Listed below are the density and volume per atom of 6 crystals of two elements, as calculated in VASP with PW91.

| crystal | structure | density (g/cm³) | volume per atom (Å³) |
|---|---|---|---|
| CdTe | zinc blende | 5.493 | 36.279 |
| NiP | Cmcm | 5.999 | 12.411 |
| NiMo | R-3m | 9.452 | 13.584 |
| Si2Sn | I4/mmm | 4.844 | 19.984 |
| GaP | zinc blende | 4.011 | 20.845 |
| Mn3Ir | P6_3/mmc | 12.671 | 11.697 |

Of the crystals in the table, Mn3Ir has the highest density (12.671 g/cm³) and GaP the lowest (4.011 g/cm³). On the whole, the density is lower where the volume per atom is larger. The tendency does not hold for CdTe and Si2Sn. The volume per atom is 36.279 Å³ for CdTe and 19.984 Å³ for Si2Sn, but the density of CdTe, 5.493 g/cm³, is higher than the 4.844 g/cm³ of Si2Sn. Despite occupying more volume per atom, CdTe is denser than Si2Sn. Density being the ratio of mean atomic mass to volume per atom, the explanation lies in the masses: the atoms of CdTe average 120.00 u, while those of Si2Sn average 58.29 u.